Lattice parameter a and elastic constant C33 across crystals of space group P-42m

Here we collect 18 crystals of space group P-42m. For each, the lattice parameter a and elastic constant C33 were calculated with PET-MAD-S 1.6, using UPET.

| crystal | a (Å) | C33 (GPa) |
|---|---|---|
| Si14GePb | 5.544 | 128.23 |
| Al4Sb2AsP | 5.859 | 93.35 |
| Li6WSnS8 | 6.065 | 27.18 |
| Cu2AuAsSe4 | 5.713 | 76.88 |
| In4As2PN | 5.755 | 99.35 |
| Si14GeSn | 5.526 | 130.74 |
| ScGa6InN8 | 4.609 | 242.45 |
| ScAl5Ga2N8 | 4.458 | 275.76 |
| YGa6InN8 | 4.657 | 231.14 |
| ScAl2GaN4 | 4.515 | 258.34 |
| Li6WGeS8 | 6.033 | 25.32 |
| MgZn2CdSe2S2 | 5.689 | 82.54 |
| Cu2AuAsTe4 | 6.088 | 63.43 |
| Ga4Sb2AsP | 5.835 | 92.40 |
| MgZn2CdS4 | 5.551 | 89.94 |
| Li6WSiS8 | 6.018 | 27.28 |
| YAlGa2N4 | 4.690 | 219.61 |
| TaNbCu6Te8 | 5.960 | 64.04 |

ScAl5Ga2N8 has the highest elastic constant C33 of the table, 275.76 GPa. At the other end is Li6WGeS8, with 25.32 GPa. Crystals with a higher elastic constant C33 mostly have a smaller lattice parameter a, although this is a tendency rather than a strict rule. Compare Al4Sb2AsP with Cu2AuAsSe4. Although the elastic constant C33 of Al4Sb2AsP (93.35 GPa) is higher than that of Cu2AuAsSe4 (76.88 GPa), the lattice parameter a of Al4Sb2AsP (5.859 Å) is larger than that of Cu2AuAsSe4 (5.713 Å). The 3 crystals that contain scandium have a mean elastic constant C33 of 258.85 GPa, while the others have a mean of 96.76 GPa. For Li6WSiS8 27.28 GPa, Li6WGeS8 25.32 GPa, Li6WSnS8 27.18 GPa, which differ only in one element from the same group, there is no consistent rise or fall in the elastic constant C33.